## Crystals of space group Fm-3m: minimum direct gap, density, mean nearest-neighbour distance and formation energy

The values in the table are computed ones: the minimum direct gap, density, mean nearest-neighbour distance and formation energy of 9 crystals of space group Fm-3m, from r2SCAN+rVV10 runs in the unnamed code.

| crystal | minimum direct gap (eV) | density (g/cm³) | mean nearest-neighbour distance (Å) | formation energy (eV/atom) |
|---|---|---|---|---|
| Ba2ScTaO6 | 3.636 | 7.16 | 2.19 | −3.5783 |
| Cs2SiF6 | 8.143 | 4.01 | 2.02 | −3.4764 |
| Ba2LaTaO6 | 4.060 | 7.04 | 2.24 | −3.4114 |
| Ba2TaGaO6 | 4.464 | 7.95 | 2.17 | −3.0948 |
| Sr2TiSnO6 | 3.621 | 5.79 | 2.13 | −3.0340 |
| Ba2TiSnO6 | 3.503 | 6.72 | 2.16 | −3.0312 |
| Ca2TiSnO6 | 3.677 | 4.70 | 2.10 | −2.9221 |
| Sr2HfPbO6 | 3.340 | 7.60 | 2.23 | −2.7853 |
| Ba2TiPbO6 | 2.095 | 7.43 | 2.17 | −2.7419 |

Most crystals with a higher density also show a larger mean nearest-neighbour distance, but this holds as a tendency rather than a rule. Compare Ba2TaGaO6 with Ba2LaTaO6. Although Ba2TaGaO6 has a higher density (7.95 g/cm³ versus 7.04 g/cm³), its mean nearest-neighbour distance is smaller (2.17 Å versus 2.24 Å). The series Ca2TiSnO6 2.10 Å, Sr2TiSnO6 2.13 Å, Ba2TiSnO6 2.16 Å replaces one element by the one below it in its group, and the mean nearest-neighbour distance goes up every time. Sorted from the largest mean nearest-neighbour distance to the smallest mean nearest-neighbour distance, the list starts with Ba2LaTaO6 at 2.24 Å and ends with Cs2SiF6 at 2.02 Å.

Bear in mind that these calculations say nothing about whether every crystal here can be made, and some are known only on paper.